**Computed bulk modulus, minimum optical phonon frequency, estimated Vickers hardness and transverse speed of sound of selected crystals that contain arsenic**

For 9 crystals that contain arsenic, the bulk modulus, minimum optical phonon frequency, estimated Vickers hardness and transverse speed of sound were calculated with SevenNet-l3i5, using SevenNet, and are summarised in the table.

```
crystal	bulk modulus (GPa)	min. optical phonon at Γ (cm⁻¹)	estimated Vickers hardness (GPa)	transverse speed of sound (km/s)
B3AsP2 (Cmc2_1)	147.7	119.8	12.6	4.7
B5SbAs4 (R3m)	114.7	65.4	9.1	3.4
Ga3AsP2 (P3m1)	66.8	63.6	5.4	2.9
Al2Ga4As3P3 (P3m1)	66.5	37.7	5.0	2.9
Al4As3P (Pmm2)	72.0	84.5	5.0	3.2
In3AsP2 (P3m1)	55.1	48.6	4.4	2.5
Al2GaSbAs2 (I-4m2)	58.9	73.8	4.0	2.5
In6As5P (P3m1)	49.7	28.1	3.5	2.1
In3SbAs2 (P3m1)	43.2	31.9	2.6	1.8
```

A higher minimum optical phonon frequency mostly goes with a higher bulk modulus. The tendency does not hold for Al2GaSbAs2 compared with Ga3AsP2. With minimum optical phonon frequency values of 73.8 cm⁻¹ and 63.6 cm⁻¹, their bulk moduli are 58.9 GPa and 66.8 GPa, so the bulk modulus of Al2GaSbAs2 is lower. The 3 crystals that contain indium have a mean minimum optical phonon frequency of 36.2 cm⁻¹, the others one of 74.1 cm⁻¹. Of the crystals listed, B3AsP2 has the highest minimum optical phonon frequency, at 119.8 cm⁻¹, and In6As5P the lowest, at 28.1 cm⁻¹.